**Results for films with (11-20) faces: electron affinity, ionisation energy and minimum direct gap**

This table gives computed electron affinity, ionisation energy and minimum direct gap for 12 films with (11-20) faces. The calculations used HSE06@PBE as implemented in GPAW. The crystal structures were relaxed beforehand with PBE.

\begin{tabular}{lrrrrr}
\hline
crystal & crystal structure & film & electron affinity (eV) & ionisation energy (eV) & minimum direct gap (eV) \\
\hline
HgAs2O6(11-20) & P-31m & 5.0 Å & 4.382 & 8.656 & 4.3 \\
BaCO3(11-20) & R3m & 5.4 Å & 1.068 & 6.688 & 5.7 \\
Cd2SeS(11-20) & R3m & 8.6 Å & 4.207 & 6.466 & 2.3 \\
CsRbI2(11-20) & R-3m & 5.4 Å & 1.509 & 6.108 & 4.6 \\
Zn2TeSe(11-20) & R3m & 8.4 Å & 3.532 & 6.001 & 2.5 \\
ZnCdTe2(11-20) & R3m & 4.5 Å & 3.104 & 5.920 & 2.8 \\
CdTe(11-20) & wurtzite & 9.3 Å & 3.657 & 5.868 & 2.2 \\
AlIn2AsP2(11-20) & P3m1 & 8.3 Å & 3.694 & 5.700 & 2.0 \\
Al2InAs3(11-20) & P3m1 & 6.2 Å & 4.577 & 5.620 & 1.2 \\
Al3SbAs2(11-20) & P3m1 & 6.3 Å & 4.750 & 5.499 & 0.8 \\
Al2CS(11-20) & P3m1 & 6.9 Å & 3.025 & 5.435 & 2.5 \\
GeSnTeSe(11-20) & R3m & 6.4 Å & 4.054 & 4.996 & 1.3 \\
\hline
\end{tabular}

We observe an inverse trend between the minimum direct gap and the electron affinity. Exceptions may occur. An exception appears for HgAs2O6(11-20) and CdTe(11-20). Their minimum direct gaps are 4.3 eV and 2.2 eV, so the minimum direct gap of HgAs2O6(11-20) is larger. Their electron affinities are 4.382 eV and 3.657 eV, so the electron affinity of HgAs2O6(11-20) is larger.